Crystals that contain ruthenium, longitudinal speed of sound, elastic constant C12 and Debye temperature

Below are 13 crystals that contain ruthenium with their longitudinal speed of sound, elastic constant C12 and Debye temperature. All values were calculated in UPET at the PET-OMat-S level.

| crystal | structure | longitudinal speed of sound (km/s) | C12 (GPa) | elastic Debye temperature (K) |
|---|---|---|---|---|
| NiCuRu2 | R-3m | 5.81 | 156.1 | 446 |
| TaRu3 | Cu3Au type | 5.49 | 209.0 | 393 |
| PdRuSi | P-62m | 5.42 | 196.5 | 333 |
| HfRuN2 | P4/mmm | 6.01 | 243.5 | 484 |
| TiTaCoRu | P4mm | 5.22 | 132.8 | 355 |
| TaFeRu2 | Heusler | 5.27 | 181.6 | 363 |
| TiRu2Mo | P4/mmm | 6.22 | 134.9 | 447 |
| TaCuRhRu | P4mm | 5.00 | 211.7 | 340 |
| Ti2RhRu | P4/mmm | 5.70 | 142.9 | 371 |
| Hf2NiRu | P4/mmm | 4.34 | 110.6 | 278 |
| TaNbRu2 | P4mm | 5.02 | 141.5 | 310 |
| Ni3Ru2Si10 | I4/mmm | 6.32 | 126.1 | 368 |
| Al2NiAgRu | I4mm | 5.52 | 113.0 | 413 |

There is a general tendency here for a higher Debye temperature to go with a higher longitudinal speed of sound. Against the trend, NiCuRu2 has a longitudinal speed of sound of 5.81 km/s, lower than the 6.32 km/s of Ni3Ru2Si10, even though its Debye temperature of 446 K is higher than the 368 K of Ni3Ru2Si10.